Defect formation energy and outward shift of the neighbours for a set of phosphorus vacancies

The values below are calculated, not measured. They give the defect formation energy and outward shift of the neighbours of 10 phosphorus vacancies, from LDA runs in GPAW.

| crystal | crystal structure | defect | defect formation energy (eV) | mean outward shift of neighbours (Å) |
|---|---|---|---|---|
| K3P | P6_3/mmc | P vacancy, cell of 23 atoms | 1.2 | 0.1 |
| Al2AsP | P-4m2 | P vacancy, cell of 63 atoms | 4.3 | -0.2 |
| Al2PN | R3m | P vacancy, cell of 27 atoms | 1.1 | -0.2 |
| Al2GaP3 | P3m1 | P vacancy (next to 3 Al and 1 Ga), cell of 23 atoms | 3.9 | -0.2 |
| Ba2PCl | R-3m | P vacancy, cell of 27 atoms | 2.8 | 0.1 |
| GaBAsP | R3m | P vacancy, −1.2% biaxial strain in the (0001) plane, cell of 27 atoms | 1.8 | 0.2 |
| Al3As2P | I-4m2 | P vacancy, cell of 29 atoms | 4.3 | -0.2 |
| In2AsP | P-4m2 | P vacancy, cell of 31 atoms | 2.6 | -0.3 |
| InP | zinc blende | P vacancy, cell of 31 atoms | 2.8 | -0.3 |
| GaP | R-3m | P vacancy, cell of 27 atoms | 2.1 | -0.3 |

Group the crystals that contain aluminium. There are 4 of them, with a mean defect formation energy of 3.4 eV. The others average 2.2 eV. We see no clear link between the outward shift of the neighbours and the defect formation energy in these data. These are neutral defects. The energies are given for atoms exchanged with the pure elements.